# Minimum optical phonon frequency and elastic constant C11 for a set of crystals of space group R-3m that contain sulfur

Calculations with PET-OMAD-S, performed in UPET 0.3.1, provide the minimum optical phonon frequency and elastic constant C11 of the 15 crystals of space group R-3m that contain sulfur gathered in the following table.

```json
[
  {"crystal": "LiMoS2", "min. optical phonon at Γ (cm⁻¹)": 214.6, "C11 (GPa)": 144},
  {"crystal": "NaScS2", "min. optical phonon at Γ (cm⁻¹)": 141.0, "C11 (GPa)": 116},
  {"crystal": "NaLaS2", "min. optical phonon at Γ (cm⁻¹)": 96.0, "C11 (GPa)": 98},
  {"crystal": "KBiS2", "min. optical phonon at Γ (cm⁻¹)": 73.5, "C11 (GPa)": 77},
  {"crystal": "NaPt2S3", "min. optical phonon at Γ (cm⁻¹)": 64.2, "C11 (GPa)": 93},
  {"crystal": "CsBiS2", "min. optical phonon at Γ (cm⁻¹)": 44.4, "C11 (GPa)": 67},
  {"crystal": "TlBiS2", "min. optical phonon at Γ (cm⁻¹)": 42.2, "C11 (GPa)": 78},
  {"crystal": "CaPb3Se2S2", "min. optical phonon at Γ (cm⁻¹)": 36.8, "C11 (GPa)": 84},
  {"crystal": "SrPb3Se2S2", "min. optical phonon at Γ (cm⁻¹)": 35.9, "C11 (GPa)": 82},
  {"crystal": "BaPb3Se2S2", "min. optical phonon at Γ (cm⁻¹)": 30.9, "C11 (GPa)": 80},
  {"crystal": "Sn4TeS3", "min. optical phonon at Γ (cm⁻¹)": 27.7, "C11 (GPa)": 84},
  {"crystal": "Pb8TeSeS6", "min. optical phonon at Γ (cm⁻¹)": 21.8, "C11 (GPa)": 85},
  {"crystal": "VGaS2", "min. optical phonon at Γ (cm⁻¹)": -38.8, "C11 (GPa)": 115},
  {"crystal": "YTaS2", "min. optical phonon at Γ (cm⁻¹)": -52.2, "C11 (GPa)": 141},
  {"crystal": "Ge4TeS3", "min. optical phonon at Γ (cm⁻¹)": -93.6, "C11 (GPa)": 110}
]
```

At one end of the range stands LiMoS2, with a minimum optical phonon frequency of 214.6 cm⁻¹, and at the other Ge4TeS3, with -93.6 cm⁻¹. For these crystals, the elastic constant C11 and the minimum optical phonon frequency appear to vary independently of one another.

The 3 crystals that contain tellurium have a mean minimum optical phonon frequency of -14.7 cm⁻¹, compared with 57.4 cm⁻¹ for the rest. The series CaPb3Se2S2 36.8 cm⁻¹, SrPb3Se2S2 35.9 cm⁻¹, BaPb3Se2S2 30.9 cm⁻¹ shows the minimum optical phonon frequency falling at every step as one element descends its group. With elastic constants C11 of 116 GPa and 115 GPa, NaScS2 and VGaS2 are almost alike in this respect, but their minimum optical phonon frequencies, 141.0 cm⁻¹ and -38.8 cm⁻¹, are clearly apart. A negative entry in this table of phonon frequencies should be read as an imaginary frequency. Such a frequency indicates that the structure is not stable in this form.